Electron affinity and band gap in films with (100) faces

We calculated the electron affinity and band gap of 7 films with (100) faces. The method was rVV10. The program was VASP. The results are collected in the table below. The structures used here were not relaxed with the same method. They were relaxed beforehand with r2SCAN.

\begin{tabular}{lrrrr}
\hline
crystal & crystal structure & film & electron affinity (eV) & band gap (eV) \\
\hline
SrBrF(100) & P4/nmm & 10.4 Å & 1.951 & 3.888 \\
Si3Sn(100) & Pmn2\_1 & 6.0 Å, H-capped & 3.469 & 1.451 \\
Zn3TeSeS(100) & Imm2 & 6.1 Å & 3.967 & 1.354 \\
Ag3PSe4(100) & Pmn2\_1 & 15.7 Å & 4.611 & 0.778 \\
AlGa2Sb3(100) & Imm2 & 8.7 Å & 4.099 & 0.623 \\
YSc4N5(100) & C2/m & 18.6 Å & 3.732 & 0.346 \\
Ba2SnPbO6(100) & I4/m & 11.8 Å & 5.814 & 0.233 \\
\hline
\end{tabular}

The electron affinity and the band gap tend to move in opposite directions. Where the electron affinity is larger, the band gap is usually smaller. A few crystals may not follow this. The trend has exceptions, and Ag3PSe4(100) and YSc4N5(100) are one example. Ag3PSe4(100) has a larger electron affinity than YSc4N5(100) (4.611 eV versus 3.732 eV). Still, the band gap of Ag3PSe4(100) is larger (0.778 eV versus 0.346 eV).